Point defects in crystals that contain sulfur: calculated distance to the site's neighbours and change in volume per atom

Calculated values of the distance to the site's neighbours and change in volume per atom are reported for 13 point defects in crystals that contain sulfur. CP2K was used throughout, with rev-vdW-DF2 as the method.

```
crystal     crystal structure                                                                defect  mean distance to neighbours (Å)  change in volume (%)
Pb3SeS2                I4/mmm                                            Cl-doped, cell of 30 atoms                           3.1906                  1.12
W2TeS3                    R3m                                                              16.7% Cl                           2.5858                  0.83
GeSn4Se5S5               P3m1                                                              6.67% Cl                           2.8457                  0.74
Mo4Se7S                   R3m                                             I-doped, cell of 24 atoms                           2.8438                  2.52
W2Se3S                   P3m1                                                              12.5% Bi                           2.7806                  4.89
TaMoS4                  P-6m2                                             N-doped, cell of 24 atoms                           2.0155                 -0.97
NbWTe2S2                P-6m2                                                               12.5% P                           2.4751                 -0.51
Cd2TeS                   P3m1    In-doped, +3% biaxial strain in the (0001) plane, cell of 36 atoms                           2.7587                  0.10
PtTeS                   P-3m1                                            Cl-doped, cell of 24 atoms                           2.6205                  0.05
PtSeS                   P-3m1                                            Ga-doped, cell of 24 atoms                           2.5506                 -1.58
WSeS                    P-3m1  As-doped, +1.5% biaxial strain in the (0001) plane, cell of 24 atoms                           2.5488                 -0.51
WS2                       R3m                                                               8.33% V                           2.3653                 -1.11
Hf2TeSe2S                P3m1                                                              11.1% Cl                           2.7314                  0.17
```

- The largest change in volume per atom in the table is found for W2Se3S with 12.5% Bi (4.89 %), and the smallest for Ga-doped PtSeS (-1.58 %).
- Crystals with a larger distance to the site's neighbours tend to have a larger change in volume per atom as well.
- A deviation is observed for In-doped Cd2TeS compared with W2TeS3 with 16.7% Cl. Its distance to the site's neighbours is larger (2.7587 Å against 2.5858 Å), but its change in volume per atom (0.10 %) is smaller than that of W2TeS3 with 16.7% Cl (0.83 %).